### Sheets that contain sulfur: layer spacing, electron affinity, ionisation energy and energy above the bulk

The 9 sheets that contain sulfur in the table come with their layer spacing, electron affinity, ionisation energy and energy above the bulk. These are r2SCAN+rVV10 results from the unnamed code.

\begin{tabular}{lrrrrr}
\hline
crystal & form & layer spacing (Å) & electron affinity (eV) & ionisation energy (eV) & energy above the bulk (J/m²) \\
\hline
SnS & 2 layers & 5.606 & 3.3 & 4.56 & 0.53 \\
MnPS3 & 2 layers & 6.508 & 4.9 & 5.70 & 0.27 \\
MoS2 & 2 layers & 6.218 & 4.4 & 5.72 & 0.37 \\
AgBP2S6 & 3 layers & 6.398 & 4.5 & 5.89 & 0.25 \\
Pt2Sn3S10 & 2 layers & 5.826 & 4.9 & 6.60 & 0.29 \\
HfS2 & 4 layers & 5.889 & 5.2 & 6.67 & 0.31 \\
Nb2S5 & 2 layers & 5.947 & 5.9 & 6.89 & 0.25 \\
HfSn3S8 & 3 layers & 5.958 & 5.8 & 7.00 & 0.29 \\
HgSO4 & 2 layers & 4.758 & 4.9 & 7.35 & 0.85 \\
\hline
\end{tabular}

The layer spacing ranges from 4.758 Å for HgSO4 to 6.508 Å for MnPS3. On the whole, the energy above the bulk is lower in crystals whose layer spacing is larger. MoS2 breaks the pattern when set beside Pt2Sn3S10. Its layer spacing is larger (6.218 Å against 5.826 Å). Its energy above the bulk, however, is higher (0.37 J/m² against 0.29 J/m²).